For this exercise we calculated the maximum gap near the Fermi level and distance to the site's neighbours of 9 point defects in crystals that contain selenium with PBE, using CP2K, and collected the results in the table.

\begin{tabular}{lrrrr}
\hline
crystal & crystal structure & defect & max. gap near the Fermi level (eV) & mean distance to neighbours (Å) \\
\hline
GeAsSe & – & Al-doped, sheet, cell of 24 atoms & 1.657 & 2.47 \\
W3Se2S4 & – & 12.5\% Sb, sheet & 1.582 & 2.80 \\
WSeS & – & 25\% As, sheet & 1.444 & 2.57 \\
Cd2SeS & P3m1 & 5.56\% Sb & 0.998 & 2.81 \\
HfSe2 & – & Pt-doped, sheet, cell of 36 atoms & 0.678 & 2.59 \\
Al2GaInSe6 & Cm & 16.7\% Ge & 0.524 & 2.55 \\
Pb3Se2S & Immm & Li-doped, cell of 30 atoms & 0.492 & 3.02 \\
HgCdSe2 & P-4m2 & Sb-doped, +0.5\% biaxial strain in the (001) plane, cell of 32 atoms & 0.435 & 2.83 \\
Pb6Te5Se & C2/m & Sb-doped, cell of 24 atoms & 0.381 & 3.19 \\
\hline
\end{tabular}

No crystal in the table exceeds Al-doped GeAsSe in maximum gap near the Fermi level (1.657 eV), and none falls below Sb-doped Pb6Te5Se (0.381 eV). In most cases, the crystal with the larger maximum gap near the Fermi level has the smaller distance to the site's neighbours. A counterexample is found in W3Se2S4 with 12.5% Sb and Al2GaInSe6 with 16.7% Ge: 1.582 eV against 0.524 eV in maximum gap near the Fermi level, so W3Se2S4 with 12.5% Sb has the larger maximum gap near the Fermi level, but 2.80 Å against 2.55 Å in distance to the site's neighbours, so its distance to the site's neighbours is larger.